This entry gives the calculated mean nearest-neighbour distance, bulk modulus and density for 8 crystals that contain copper, obtained with PBEsol in GPAW 26.7.0. The mean atomic mass does not come from the calculations. It follows from the formula.

| crystal | structure | mean nearest-neighbour distance (Å) | mean atomic mass (u) | bulk modulus (GPa) | density (g/cm³) |
|---|---|---|---|---|---|
| In4CuAg | I422 | 2.81 | 105.12 | 74.0 | 8.57 |
| Cu3SbTe4 | Pm-3m | 2.84 | 102.85 | 73.0 | 7.49 |
| LiCuBi | half-Heusler | 2.71 | 93.16 | 49.6 | 7.55 |
| CuPbO2 | P4/mmm | 2.13 | 75.69 | 124.5 | 9.33 |
| AlCoCu2 | P4/mmm | 2.47 | 53.25 | 178.2 | 7.70 |
| CuAsS2 | P3m1 | 2.31 | 50.65 | 90.3 | 4.73 |
| CuS | wurtzite | 2.22 | 47.80 | 93.8 | 4.68 |
| Mg2ScCuS4 | I-42m | 2.36 | 35.67 | 66.8 | 2.76 |

As a rule, the mean atomic mass is higher where the mean nearest-neighbour distance is larger, with some exceptions. One exception involves Mg2ScCuS4 and CuPbO2. The mean nearest-neighbour distance of Mg2ScCuS4 (2.36 Å) exceeds that of CuPbO2 (2.13 Å), while its mean atomic mass (35.67 u) is lower than that of CuPbO2 (75.69 u).